The mean nearest-neighbour distance, refractive index and effective electron mass of crystals of space group P-43m

Here we report calculated mean nearest-neighbour distance, refractive index and effective electron mass for 6 crystals of space group P-43m. All values come from PBEsol calculations run in the unnamed code.

```
crystal  mean nearest-neighbour distance (Å)  long-wavelength refractive index  electron mass (mₑ)
B4PN3                                   1.66                             2.484                0.35
K7LiO4                                  2.64                             1.801                0.41
Hg3PbS4                                 2.59                             2.973                0.52
KLi7O4                                  2.07                             1.774                0.60
ZrHf3O8                                 2.09                             2.313                0.97
NbCu3S4                                 2.32                             2.609                1.20
```

Of all the entries, K7LiO4 reaches the largest mean nearest-neighbour distance (2.64 Å), while B4PN3 has the smallest mean nearest-neighbour distance (1.66 Å). The refractive index and the mean nearest-neighbour distance vary largely independently of each other across the table. With a nearly equal refractive index (1.801 versus 1.774), K7LiO4 and KLi7O4 still have a markedly different mean nearest-neighbour distance, 2.64 Å versus 2.07 Å.